Below are 11 crystals that contain antimony, each with its longitudinal speed of sound and Young's modulus as calculated with SevenNet-l3i5 in SevenNet.

```
crystal,structure,longitudinal speed of sound (km/s),Young's modulus (GPa)
K2NbSbO6,Amm2,7.2,221
Al2B2SbAs3,Cm,4.8,83
Al2SbAs,P3m1,4.7,61
B2SbN3,Cmc2_1,4.7,86
CoNiSbAs,P3m1,4.6,90
Al4In4Sb3AsP4,Cm,4.5,66
Ga4In2SbAs4P,Pm,4.2,70
ScSbO4,I-4,3.7,26
In2SbP,R3m,3.7,49
CdSiSbAs,I2_12_12_1,3.6,41
AlGa2InSb4,Cm,3.3,42
```

A higher longitudinal speed of sound tends to go with a higher Young's modulus in this table. Counter to this tendency, the Young's modulus of Al2B2SbAs3 (83 GPa) is lower than that of CoNiSbAs (90 GPa), even though the longitudinal speed of sound of Al2B2SbAs3 is higher (4.8 km/s vs 4.6 km/s).